## Calculated surface energy and band gap for films that contain fluorine

The surface energy and band gap in the following table were computed in the unnamed code with r2SCAN+D3(BJ)-ATM, for 10 films that contain fluorine.

| crystal | crystal structure | film | surface energy (J/m²) | band gap (eV) |
|---|---|---|---|---|
| Li2TiF6(001) | P4_2/mnm | 9.1 Å | 0.40 | 5.181 |
| GaInF6(11-20) | R-3 | 7.8 Å | 0.93 | 4.312 |
| KF(110) | rock salt | 20.6 Å | 0.55 | 5.521 |
| BaZnF4(010) | Cmc2_1 | 21.8 Å | 0.43 | 5.388 |
| KCaCO3F(11-20) | P-6m2 | 12.9 Å | 0.62 | 4.702 |
| K2NaAlF6(110) | Fm-3m | 8.6 Å | 0.70 | 6.318 |
| SrF2(311) | fluorite | 8.8 Å | 1.13 | 5.881 |
| KSrCO3F(11-20) | P-6m2 | 13.1 Å | 0.58 | 4.295 |
| RbSbF6(11-20) | R-3 | 7.7 Å | 0.19 | 6.426 |
| Ba6NO3F2(010) | C2/m | 5.9 Å | 0.60 | 0.000 |

- Of all the crystals here, RbSbF6(11-20) has the largest band gap (6.426 eV), while Ba6NO3F2(010) has the smallest (0.000 eV).
- Knowing the surface energy of one of these crystals doesn't tell you much about its band gap.
- The 3 crystals that contain oxygen have a mean band gap of 2.999 eV, the others one of 5.575 eV.